For 10 crystals of space group P-4m2 that contain nitrogen we calculated the heat capacity at 300 K and lattice parameter c with PBEsol in Quantum ESPRESSO 7.5, and the results are in the table below.

| crystal | isobaric heat capacity at 300 K (J/(K·mol of atoms)) | c (Å) |
|---|---|---|
| GaBN2 | 14.12 | 4.22 |
| B2AsN | 15.04 | 4.27 |
| TiAlN2 | 18.30 | 4.48 |
| ScAlN2 | 17.36 | 4.64 |
| InBN2 | 16.19 | 4.66 |
| Al2PN | 19.02 | 4.88 |
| Ga2PN | 20.54 | 4.95 |
| Ga2AsN | 21.65 | 5.09 |
| In2PN | 21.61 | 5.41 |
| In2AsN | 22.54 | 5.54 |

On the whole, the heat capacity at 300 K and the lattice parameter c go up together: a higher heat capacity at 300 K tends to come with a larger lattice parameter c. TiAlN2 and InBN2 go the other way. Although the heat capacity at 300 K of TiAlN2 (18.30 J/(K·mol of atoms)) is higher than that of InBN2 (16.19 J/(K·mol of atoms)), the lattice parameter c of TiAlN2 (4.48 Å) is smaller than that of InBN2 (4.66 Å). Looking at the 3 crystals that contain boron, their heat capacity at 300 K averages 15.12 J/(K·mol of atoms). The other crystals average 20.15 J/(K·mol of atoms). Replacing one element by the next one down its group raises the heat capacity at 300 K each time (Al2PN 19.02 J/(K·mol of atoms), Ga2PN 20.54 J/(K·mol of atoms), In2PN 21.61 J/(K·mol of atoms)). The heat capacity at 300 K ranges from 14.12 J/(K·mol of atoms) for GaBN2 up to 22.54 J/(K·mol of atoms) for In2AsN.